Point defects in crystals that contain oxygen: maximum atomic spin moment, maximum gap near the Fermi level and distance to the site's neighbours

Values of maximum atomic spin moment, maximum gap near the Fermi level and distance to the site's neighbours for 10 point defects in crystals that contain oxygen are given below. They were calculated with VASP 6.6.1 at the PBEsol level.

| crystal | crystal structure | defect | max. spin moment of an atom (μB) | max. gap near the Fermi level (eV) | mean distance to neighbours (Å) |
|---|---|---|---|---|---|
| ScGa2InO6 | R3 | 16.7% N | 0.52 | 1.65 | 2.1246 |
| Mg2SiO4 | spinel | 12.5% Ga | 0.08 | 4.66 | 1.8607 |
| SnC3O8 | C2 | Ga-doped, cell of 24 atoms | 0.29 | 1.82 | 1.8883 |
| Mg2ZnO3 | P-3m1 | Cu-doped, cell of 24 atoms | 0.60 | 1.88 | 2.1339 |
| ScAl3O6 | R3 | Cd-doped, cell of 40 atoms | 0.11 | 4.71 | 2.2237 |
| Mg3Al2O6 | R3m | 5.56% N | 0.49 | 2.19 | 1.9745 |
| Mg6ZnO7 | R-3m | 4.76% N | 0.47 | 2.79 | 2.1409 |
| MgSiO3 | C2/c | Au-doped, cell of 40 atoms | 0.54 | 2.12 | 2.2964 |
| Li3Al2GaO6 | C2/m | Cd-doped, cell of 36 atoms | 0.12 | 3.91 | 2.1635 |
| Rb3NbO8 | I-42m | F-doped, cell of 24 atoms | 0.26 | 2.28 | 2.0733 |

Crystals with a larger maximum atomic spin moment mostly have a smaller maximum gap near the Fermi level. The tendency does not hold for Cu-doped Mg2ZnO3 and ScGa2InO6 with 16.7% N. Here Cu-doped Mg2ZnO3 has the larger maximum atomic spin moment, 0.60 μB against 0.52 μB, but a larger maximum gap near the Fermi level, 1.88 eV against 1.65 eV. Mg3Al2O6 with 5.56% N and Ga-doped SnC3O8 also break the trend. The maximum atomic spin moment is larger for Mg3Al2O6 with 5.56% N: 0.49 μB against 0.29 μB. The maximum gap near the Fermi level of Mg3Al2O6 with 5.56% N is nevertheless larger than that of Ga-doped SnC3O8, at 2.19 eV against 1.82 eV.